For 11 crystals of space group R3m I calculated the mean nearest-neighbour distance, Fermi velocity and formation energy with r2SCAN+D3(BJ), using the unnamed plane-wave code. The results are in the table. The mean atomic mass was not a result of the calculations but followed from the formula.

```
crystal  mean nearest-neighbour distance (Å)  mean Fermi velocity (×10⁵ m/s)  mean atomic mass (u)  formation energy (eV/atom)
SnTeS                                   2.81                            6.04                    93                       -0.06
HfTiC                                   2.16                            3.31                    79                       -0.76
TaSeS                                   2.51                            2.75                    97                       -1.10
HfTiSi                                  2.50                            2.64                    85                       -0.23
HfTiGe                                  2.54                            2.46                   100                       -0.20
TaTeS                                   2.58                            2.45                   114                       -0.81
ReSeS                                   2.43                            2.28                    99                       -0.27
NbSeS                                   2.51                            2.24                    68                       -1.13
NbS2                                    2.47                            2.18                    52                       -1.28
NbTeS                                   2.58                            2.05                    84                       -0.88
YZrCl2                                  2.69                            1.14                    63                       -1.62
```

Of all the crystals in the table, SnTeS came out with the highest Fermi velocity, 6.04 ×10⁵ m/s, while YZrCl2 came out with the lowest Fermi velocity, 1.14 ×10⁵ m/s. There was a general tendency for a higher Fermi velocity to go with a higher formation energy.

TaSeS and ReSeS did not fit this. The Fermi velocity of TaSeS was higher (2.75 ×10⁵ m/s against 2.28 ×10⁵ m/s), but its formation energy was lower, -1.10 eV/atom against -0.27 eV/atom. HfTiC and HfTiGe broke the trend as well: HfTiC had the higher Fermi velocity (3.31 ×10⁵ m/s against 2.46 ×10⁵ m/s), yet its formation energy was lower than that of HfTiGe (-0.76 eV/atom against -0.20 eV/atom). Similar Fermi velocity did not mean similar formation energy here: ReSeS and NbSeS had 2.28 ×10⁵ m/s and 2.24 ×10⁵ m/s, but -0.27 eV/atom and -1.13 eV/atom. Averaged over the 3 crystals that contain tellurium, the Fermi velocity was 3.51 ×10⁵ m/s. For the others the mean was 2.38 ×10⁵ m/s. With only one element replaced by the next one down its group, the Fermi velocity went down each time (HfTiC 3.31 ×10⁵ m/s, HfTiSi 2.64 ×10⁵ m/s, HfTiGe 2.46 ×10⁵ m/s).